Results for crystals that contain oxygen: Young's modulus and basal-plane thermal expansion coefficient at 300 K

This entry records Young's modulus and basal-plane thermal expansion coefficient at 300 K of 6 crystals that contain oxygen. The values were calculated with PBEsol, using VASP. Mean atomic masses were taken from the formulas and were not a result of the calculations.

\begin{tabular}{lrrrr}
\hline
crystal & structure & Young's modulus (GPa) & basal-plane thermal expansion coefficient at 300 K (×10⁻⁶/K) & mean atomic mass (u) \\
\hline
LiCoO2 & R-3m & 232.02 & 7.97 & 24 \\
GaAuO2 & P6\_3/mmc & 158.01 & 9.30 & 75 \\
MgZnO2 & R-3m & 221.30 & 11.68 & 30 \\
MgHgO2 & R-3m & 77.41 & 14.73 & 64 \\
SrCu2O2 & I4\_1/amd & 77.74 & 27.85 & 49 \\
RbBrO3 & R3m & 32.68 & 57.36 & 43 \\
\hline
\end{tabular}

At the top of the range in Young's modulus stood LiCoO2 with 232.02 GPa, and at the bottom RbBrO3 with 32.68 GPa. A tendency showed between basal-plane thermal expansion coefficient at 300 K and Young's modulus: as one rose, the other mostly fell. The comparison of MgZnO2 with GaAuO2 ran the other way. With 11.68 ×10⁻⁶/K against 9.30 ×10⁻⁶/K, MgZnO2 had the larger basal-plane thermal expansion coefficient at 300 K, yet its Young's modulus of 221.30 GPa was higher than the 158.01 GPa of GaAuO2.